The table lists the mean nearest-neighbour distance, density and formation energy of 9 crystals that contain magnesium, calculated with PBE in Quantum ESPRESSO. The mean atomic mass requires no calculation beyond the formula and is given for reference.

| crystal | mean nearest-neighbour distance (Å) | density (g/cm³) | mean atomic mass (u) | formation energy (eV/atom) |
|---|---|---|---|---|
| Mg2HfB6 (R-3m) | 2.0152 | 5.511 | 32.44 | -0.357 |
| Mg2SO4 (P2/c) | 1.6666 | 2.128 | 20.67 | -1.496 |
| MgO (rock salt) | 2.1279 | 3.473 | 20.15 | -2.693 |
| MgCuPCl (Pmm2) | 2.3298 | 2.818 | 38.57 | -0.543 |
| CaMg2Sn2S5 (I4/mmm) | 2.6614 | 3.646 | 48.64 | -1.115 |
| MgSiN2 (R-3m) | 1.9988 | 3.875 | 20.10 | -0.893 |
| Mg6MnO8 (Fm-3m) | 2.0285 | 3.610 | 21.92 | -2.536 |
| MgAlGaSe4 (R3m) | 2.5009 | 4.209 | 62.41 | -0.763 |
| MgCu2Te2 (P-4m2) | 2.7116 | 5.509 | 81.32 | -0.250 |

- The formation energy ranges from -2.693 eV/atom for MgO to -0.250 eV/atom for MgCu2Te2.
- As a rule, though not without exception, the crystals with a higher formation energy also show a higher density.
- The tendency does not hold for MgCuPCl and CaMg2Sn2S5. Although MgCuPCl has a higher formation energy (-0.543 eV/atom, against -1.115 eV/atom for CaMg2Sn2S5), its density of 2.818 g/cm³ is lower than the 3.646 g/cm³ of CaMg2Sn2S5.
- The comparison of Mg2SO4 with MgO yields a further exception. Of the two, Mg2SO4 has the higher formation energy, -1.496 eV/atom as opposed to -2.693 eV/atom. Its density, however, is lower: 2.128 g/cm³ for Mg2SO4 against 3.473 g/cm³ for MgO.
- For the 3 crystals that contain oxygen, the formation energy averages -2.242 eV/atom. The remaining crystals average -0.653 eV/atom.